Computed Debye temperature, formation energy, estimated Vickers hardness and elastic constant C12 of selected crystals that contain nitrogen

The table below gives the Debye temperature, formation energy, estimated Vickers hardness and elastic constant C12 of 7 crystals that contain nitrogen, calculated with SevenNet-l3i5 in SevenNet.

| crystal | structure | elastic Debye temperature (K) | formation energy (eV/atom) | estimated Vickers hardness (GPa) | C12 (GPa) |
|---|---|---|---|---|---|
| GaAl3N4 | P-43m | 777.4 | -1.204 | 16.1 | 150 |
| B4P3N | P-43m | 967.6 | -0.299 | 18.9 | 101 |
| AlGa4As4N | I-4m2 | 285.2 | -0.237 | 4.1 | 40 |
| GaInN2 | P3m1 | 439.2 | -0.156 | 9.7 | 105 |
| SiGe5N8 | R-3m | 770.7 | -0.144 | 22.9 | 136 |
| Ge3Sn3N8 | R-3m | 562.7 | 0.157 | 15.5 | 108 |
| GeSn2N4 | I-42d | 437.0 | 0.197 | 9.6 | 131 |

As a rule, the Debye temperature is higher where the estimated Vickers hardness is higher, though the trend is not strict. One exception is SiGe5N8. Its estimated Vickers hardness of 22.9 GPa is higher than the 16.1 GPa of GaAl3N4, but its Debye temperature, 770.7 K, is lower than that of GaAl3N4, 777.4 K. Among these crystals, B4P3N has the highest Debye temperature (967.6 K) and AlGa4As4N the lowest (285.2 K).